Maximum atomic spin moment and density of states near the Fermi level in crystals of space group R-3m, computed values

For 10 crystals of space group R-3m, maximum atomic spin moment and density of states near the Fermi level were computed using r2SCAN in VASP 6.6.1, and the results are collected below. Structures used here were first relaxed at the LDA level. No calculation lies behind the mean atomic mass. It is fixed by the composition in the formula.

| crystal | max. spin moment of an atom (μB) | DOS within 0.2 eV of the Fermi level (states/eV per atom) | mean atomic mass (u) |
|---|---|---|---|
| Fe2CO | 2.121 | 0.8 | 35 |
| MnW3 | 2.337 | 0.7 | 152 |
| NiPt | 0.924 | 0.7 | 127 |
| NiPd | 0.946 | 0.6 | 83 |
| FeW3 | 2.632 | 0.6 | 152 |
| NbCrN2 | 2.423 | 0.5 | 43 |
| Fe3Rh | 2.848 | 0.4 | 68 |
| NaSmS2 | 4.938 | 0.4 | 59 |
| Fe3Co | 2.603 | 0.3 | 57 |
| Mn2Co4GeSb | 3.390 | 0.2 | 67 |

A larger maximum atomic spin moment tends to come with a lower density of states near the Fermi level in this set. Not every pair fits. MnW3 has 2.337 μB for the maximum atomic spin moment and NiPd has 0.946 μB, but the density of states near the Fermi level of MnW3 (0.7 states/eV per atom) is higher than that of NiPd (0.6 states/eV per atom).